### Calculated maximum atomic spin moment and gap between filled and empty levels for point defects in crystals that contain germanium

Values of maximum atomic spin moment and gap between filled and empty levels were calculated for 8 point defects in crystals that contain germanium using HSE06 in VASP 6.6.1 and are tabulated here. Geometries come from a prior relaxation with PBEsol.

\begin{tabular}{lrrrr}
\hline
crystal & crystal structure & defect & max. spin moment of an atom (μB) & gap between filled and empty levels (eV) \\
\hline
SiGe3O8 & C2 & 12.5\% Cl & 0.36 & 1.9 \\
ZrHfGe2O8 & I-4 & Bi-doped, cell of 24 atoms & 0.16 & 0.9 \\
Si2GeN4 & Pm & Se-doped, cell of 28 atoms & 0.09 & 1.6 \\
HfGeO4 & P6\_3mc & H-doped, cell of 36 atoms & 0.38 & 1.8 \\
SiGeO4 & C2 & Ga-doped, cell of 36 atoms & 0.28 & 0.5 \\
MgGeN2 & R3m & N interstitial, cell of 29 atoms & 0.33 & 1.5 \\
Si5GeN8 & I-4 & Ga-doped, cell of 28 atoms & 0.09 & 0.0 \\
TiSiGe2N4O2 & P1 & 25\% C & 0.39 & 2.4 \\
\hline
\end{tabular}

Crystals with a larger gap between filled and empty levels tend to have a larger maximum atomic spin moment as well, though not without exception. Compare Se-doped Si2GeN4 and Ga-doped SiGeO4: the gap between filled and empty levels is 1.6 eV for Se-doped Si2GeN4 and 0.5 eV for Ga-doped SiGeO4, so Se-doped Si2GeN4 has the larger gap between filled and empty levels. Its maximum atomic spin moment is nevertheless smaller, at 0.09 μB against 0.28 μB.